**Computed values of maximum zone-centre phonon frequency without LO shift and bulk modulus in crystals of space group R3m**

The workflow computed maximum zone-centre phonon frequency without LO shift and bulk modulus for 10 crystals of space group R3m. It used PET-OMat-S as the method and UPET 0.3.1 as the program. The results are collected in the following table.

| crystal | max. phonon at Γ, no LO shift (cm⁻¹) | bulk modulus (GPa) |
|---|---|---|
| Mg2Zn2HgTe5 | 273.00 | 36.27 |
| Cd5TeSe2S2 | 267.69 | 44.68 |
| AlGa6Sb3As4 | 348.22 | 52.02 |
| ZnBe3Se3S | 553.30 | 72.44 |
| CaCdFe4O8 | 641.92 | 135.73 |
| V2NiPdSi2 | 330.71 | 140.98 |
| Co2NiPtSi8 | 393.09 | 145.54 |
| Ti2Si3C5 | 810.78 | 179.96 |
| Hf2Ti2N3 | 593.07 | 201.77 |
| HfTaVC2 | 668.88 | 217.45 |

For Ti2Si3C5, the maximum zone-centre phonon frequency without LO shift is 810.78 cm⁻¹. No other crystal in the table reaches this value. At the other end, Cd5TeSe2S2 has the lowest maximum zone-centre phonon frequency without LO shift, 267.69 cm⁻¹. As a rule, the maximum zone-centre phonon frequency without LO shift is higher in crystals whose bulk modulus is higher. V2NiPdSi2 and ZnBe3Se3S are an example of an exception. Although the bulk modulus of V2NiPdSi2 is higher, at 140.98 GPa against 72.44 GPa, its maximum zone-centre phonon frequency without LO shift is lower, at 330.71 cm⁻¹ against 553.30 cm⁻¹.